The table below lists the defect formation energy and outward shift of the neighbours of 9 point defects in crystals that contain beryllium, as calculated with PBEsol in VASP 6.6.1.

```
crystal   crystal structure                                       defect  defect formation energy (eV)  mean outward shift of neighbours (Å)
Zn3BeO4               I-42m                  O vacancy, cell of 31 atoms                          3.97                                 0.363
TiVBe4                F-43m                 Be vacancy, cell of 23 atoms                          2.36                                 0.025
TiBe12               I4/mmm  Be vacancy (12-fold site), cell of 25 atoms                          1.55                                 0.012
HfBe2                P6/mmm                 Be vacancy, cell of 35 atoms                          1.47                                 0.104
Be3Ni                I4/mmm                 Ni vacancy, cell of 35 atoms                          1.41                                −0.014
BeAu                  P2_13                 Au vacancy, cell of 31 atoms                          1.26                                −0.037
MgBe2As2              P-3m1                 Be vacancy, cell of 44 atoms                          1.05                                 0.021
Be4NiSi               F-43m                 Be vacancy, cell of 23 atoms                          0.15                                −0.058
ZnBeSe2                P3m1          Be-on-Zn antisite, cell of 36 atoms                         −0.37                                −0.156
```

The outward shift of the neighbours is largest for the O vacancy in Zn3BeO4, at 0.363 Å, and smallest for the Be-on-Zn antisite in ZnBeSe2, at −0.156 Å. In general, a higher defect formation energy goes together with a larger outward shift of the neighbours. Compare the Ni vacancy in Be3Ni with the Be vacancy in MgBe2As2. The defect formation energy is higher for the Ni vacancy in Be3Ni (1.41 eV, against 1.05 eV), while the outward shift of the neighbours of the Ni vacancy in Be3Ni is smaller (−0.014 Å, against 0.021 Å).